Indium-doped crystals that contain aluminium: substitution energy and density of states near the Fermi level

The following table reports calculated substitution energy and density of states near the Fermi level for 15 indium-doped crystals that contain aluminium. The calculations were made with r2SCAN, and VASP was used throughout.

\begin{tabular}{lrrrr}
\hline
crystal & crystal structure & defect & substitution energy (eV) & DOS within 0.4 eV of the Fermi level (states/eV per atom) \\
\hline
Mg16ScAl12 & I-43m & In-doped, cell of 29 atoms & 0.2 & 0.4 \\
Ti2AlN & P6\_3/mmc & In-doped, cell of 32 atoms & 0.4 & 0.4 \\
TiAl & P4/mmm & In-doped, cell of 32 atoms & 0.5 & 0.8 \\
MnAl12 & Im-3 & In-doped, cell of 26 atoms & 0.7 & 0.3 \\
Al3Cu & P4/mmm & In-doped, cell of 32 atoms & 0.8 & 0.3 \\
Al & I4/mmm & In-doped, cell of 36 atoms & 0.9 & 0.3 \\
V2AlC & P6\_3/mmc & In-doped, cell of 32 atoms & 0.9 & 0.5 \\
Sr2AlGa3Au4 & C222 & In-doped, cell of 30 atoms & 0.9 & 0.4 \\
AlRu & CsCl type & In-doped, cell of 32 atoms & 1.0 & 0.6 \\
TiTaAl6 & Cmmm & In-doped, cell of 32 atoms & 1.1 & 0.3 \\
Al3Pt2 & P-3m1 & In-doped, cell of 30 atoms & 1.1 & 0.2 \\
Cr2AlC & P6\_3/mmc & In-doped, cell of 32 atoms & 1.1 & 0.8 \\
TiAl6W & C2/m & In-doped, cell of 24 atoms & 1.2 & 0.3 \\
Al8Mo3 & C2/m & In-doped, cell of 33 atoms & 1.3 & 0.2 \\
AlCo & CsCl type & In-doped, cell of 32 atoms & 2.3 & 0.5 \\
\hline
\end{tabular}

No clear relation between the substitution energy and the density of states near the Fermi level can be discerned in this table. Of the crystals in the table, In-doped AlCo has the highest substitution energy, at 2.3 eV, and In-doped Mg16ScAl12 the lowest, at 0.2 eV.

The defects are neutral, and their energies refer to atoms exchanged with the pure elements.